Band gaps computed for a set of crystals of two elements

We ran PBE+D4 calculations in CP2K on 13 crystals of two elements and collected their band gaps in the table below. We did not relax the structures again here. They come from an earlier relaxation with PBEsol. No calculation is needed for the mean atomic mass: it follows from the chemical formula.

```
crystal            mean atomic mass (u)  band gap (eV)
Al2O3 (R-3c)                       20.4          6.118
ZnS (zinc blende)                  48.7          2.180
NaF (rock salt)                    21.0          6.322
KF (rock salt)                     29.0          6.323
Si3N4 (Fd-3m)                      20.0          3.382
ZnO (wurtzite)                     40.7          0.802
Ga2O3 (Cmcm)                       37.5          1.433
CaGa4 (Fmmm)                       63.8          0.000
CuSe (P6_3/mmc)                    71.3          0.000
LiO (P6_3/mmc)                     11.5          2.254
LaCu2 (P6/mmm)                     88.7          0.000
AuSb2 (Pa-3)                      146.8          0.000
InCu4 (P-6m2)                      73.8          0.000
```

There is a rough trend in the table: a higher mean atomic mass mostly comes with a smaller band gap. Take KF (mean atomic mass 29.0 u, band gap 6.323 eV) and LiO (mean atomic mass 11.5 u, band gap 2.254 eV). The first has the higher mean atomic mass, but its band gap is larger, which goes against the trend. NaF and Si3N4 likewise do not follow the tendency. Although NaF has the higher mean atomic mass of the two (21.0 u versus 20.0 u), NaF has a larger band gap, with 6.322 eV versus 3.382 eV for Si3N4.